## Phonon-limited resistivity at 300 K, volume per atom and Drude plasma energy of crystals of space group Pmmn

This table covers 10 crystals of space group Pmmn. For each crystal it gives the phonon-limited resistivity at 300 K, volume per atom and Drude plasma energy. The values come from calculations with PBEsol in the unnamed code.

```
crystal  resistivity from phonons at 300 K (μΩ cm)  volume per atom (Å³)  Drude plasma energy (eV)
RuB2                                            30                   8.8                     3.607
OsB2                                            25                   9.1                     4.561
CuRh                                            19                  12.6                     5.076
CuIr                                            17                  13.0                     5.244
AgPd                                             6                  15.5                     5.244
CuPt                                            10                  13.4                     5.551
AlAg                                             6                  16.1                     6.477
AlSb                                            31                  23.3                     6.954
AgAu                                             3                  16.8                     8.317
CuAg                                             3                  14.2                     8.634
```

AlSb has the largest volume per atom, with 23.3 Å³. RuB2 has the smallest, with 8.8 Å³. The volume per atom and the Drude plasma energy tend to rise together. There may be exceptions. An exception is AlAg. Its volume per atom of 16.1 Å³ is larger than the 14.2 Å³ of CuAg. Its Drude plasma energy of 6.477 eV is lower than the 8.634 eV of CuAg.